Listed below are 6 crystals that contain oxygen and their Young's modulus, elastic constant C33 and density, each computed in VASP with PBEsol.

| crystal | structure | Young's modulus (GPa) | C33 (GPa) | density (g/cm³) |
|---|---|---|---|---|
| Cs2TaNbO6 | P4/mmm | 304 | 368 | 7.7 |
| Sr2ZrHfO6 | P4/mmm | 251 | 359 | 6.4 |
| Zr2CO | R-3m | 309 | 329 | 7.1 |
| Ba2TiO4 | I4/mmm | 152 | 185 | 6.0 |
| K2BaMgP2O8 | P-3m1 | 123 | 154 | 3.9 |
| Li2Mg2CO | R3m | 125 | 121 | 2.2 |

- In general, the elastic constant C33 is higher where the density is higher.
- This does not hold for Zr2CO compared with Sr2ZrHfO6. With a higher density, 7.1 g/cm³ versus 6.4 g/cm³, Zr2CO nonetheless has a lower elastic constant C33, 329 GPa versus 359 GPa.
- Of the crystals listed, Cs2TaNbO6 has the highest density, 7.7 g/cm³, and Li2Mg2CO has the lowest density, 2.2 g/cm³.

It cannot be concluded from these calculations that all of the crystals can be prepared, and some of them exist only on paper.